# Crystals of three elements, calculated minimum direct gaps

The minimum direct gaps of 18 crystals of three elements in this table come from PW91 calculations in PySCF. The crystal structures were relaxed beforehand with PBEsol. Mean atomic mass is fixed by the formula, so it is not a result of these calculations.

```
crystal     structure  mean atomic mass (u)  minimum direct gap (eV)
GaAlN2          P-4m2                  31.2                    2.796
SrTiO3            R3m                  36.7                    2.296
KBC7             Amm2                  14.9                    0.494
PbTiO3           Amm2                  60.6                    2.187
CdAs2O6         P-31m                  39.8                    2.342
Al3AsP2          Imm2                  36.3                    1.642
CsBC7            Amm2                  25.3                    0.475
OsSbSe         P2_1/c                 130.3                    1.280
HfNiSn   half-Heusler                 118.6                    1.089
PbZrO3           P4mm                  69.3                    2.612
GaAlSb2         P-4m2                  85.1                    0.660
GaAl3N4            Pm                  25.8                    3.689
ScNbO4          P-4m2                  33.6                    2.226
ZrNiSn   half-Heusler                  89.5                    0.867
Cs3I2Br          Cmmm                 122.1                    4.044
CdPbSe2          R-3m                 119.4                    0.688
TiGeO4           Cmmm                  30.7                    1.203
PbTiO3           P4mm                  60.6                    2.243
```

Between the mean atomic mass and the minimum direct gap of these crystals no clear connection appears. With almost equal mean atomic mass (25.3 u and 25.8 u), CsBC7 and GaAl3N4 still differ in minimum direct gap, at 0.475 eV and 3.689 eV.